## Computed values for crystals that contain oxygen: band gap and volume per atom

Calculated with LAK in VASP, the band gap and volume per atom of 12 crystals that contain oxygen are set out below.

| crystal | structure | band gap (eV) | volume per atom (Å³) |
|---|---|---|---|
| TiO2 | P3_221 | 3.978 | 20.117 |
| Sr2NbInO6 | P4/mmm | 0.613 | 14.254 |
| BiO2 | P4_2/mnm | 0.000 | 15.857 |
| BaSb2O6 | P-31m | 3.804 | 15.975 |
| NbVWMoO10 | Pmm2 | 0.000 | 14.135 |
| Ba2NbSnO6 | P4/mmm | 0.000 | 14.652 |
| Li2O | antifluorite | 6.037 | 7.801 |
| Sr2AlSbO6 | Fm-3m | 3.261 | 11.911 |
| SiO2 | P3_121 | 6.547 | 12.536 |
| CrW3O12 | P4/mmm | 0.000 | 13.485 |
| Sr2TiSnO6 | P4/mmm | 3.305 | 12.938 |
| CrReO6 | P4/mmm | 0.000 | 12.755 |

- Judged from this table, volume per atom and band gap are not related in any obvious manner.
- Although their volumes per atom are almost equal, at 12.536 Å³ and 12.755 Å³, SiO2 and CrReO6 differ clearly in band gap: 6.547 eV against 0.000 eV.
- The mean band gap is 0.204 eV for the 3 crystals that contain niobium and 2.992 eV for the remainder.